**Values of density and volume per atom for crystals of space group R-3 that contain oxygen**

The table lists the density and volume per atom of 17 crystals of space group R-3 that contain oxygen, calculated with MACE-MPA-0 in MACE. The column of mean atomic mass is obtained directly from the composition.

```
crystal     density (g/cm³)  volume per atom (Å³)  mean atomic mass (u)
ZnCoO3                5.909                   9.7                  34.5
La4Hf3O12             8.137                  13.8                  67.5
Li16Nb2P8O            2.149                  16.0                  20.8
Y2TeO6                4.193                  17.7                  44.6
Y2SnPbO6              6.236                  16.0                  60.0
LuScB2O6              5.199                  10.8                  33.8
Ba2InSbO6             6.800                  14.8                  60.7
Ti8O13                3.968                  11.8                  28.1
ScGaO3                4.908                  11.0                  32.5
Al6WO12               5.032                   9.3                  28.3
YScB2O6               3.730                  11.2                  25.1
Sc2O3                 3.622                  12.6                  27.6
TaCd2BiO6             8.313                  14.2                  71.1
La4Zr3O12             6.327                  14.1                  53.8
Nd2AlGaO6             7.046                  11.3                  48.1
La4Ti3O12             6.216                  12.5                  46.9
CaLa2BiO6             6.132                  16.9                  62.3
```

A higher density mostly goes with a higher mean atomic mass in these crystals. An exception is Nd2AlGaO6: its density is higher than that of CaLa2BiO6 (7.046 g/cm³ against 6.132 g/cm³), yet its mean atomic mass is lower (48.1 u against 62.3 u). The atoms of CaLa2BiO6 take up more room than those of Nd2AlGaO6, at 16.9 Å³ against 11.3 Å³ per atom. For this reason CaLa2BiO6 is the less dense of the two, even though its atoms are heavier. Averaged over the 4 crystals that contain lanthanum, the density is 6.703 g/cm³. The average over the others is 5.162 g/cm³. TaCd2BiO6 has the highest density in the table, 8.313 g/cm³. The lowest is that of Li16Nb2P8O, 2.149 g/cm³. In the series La4Ti3O12 6.216 g/cm³, La4Zr3O12 6.327 g/cm³, La4Hf3O12 8.137 g/cm³, only one element changes, descending its group, and the density rises at every step.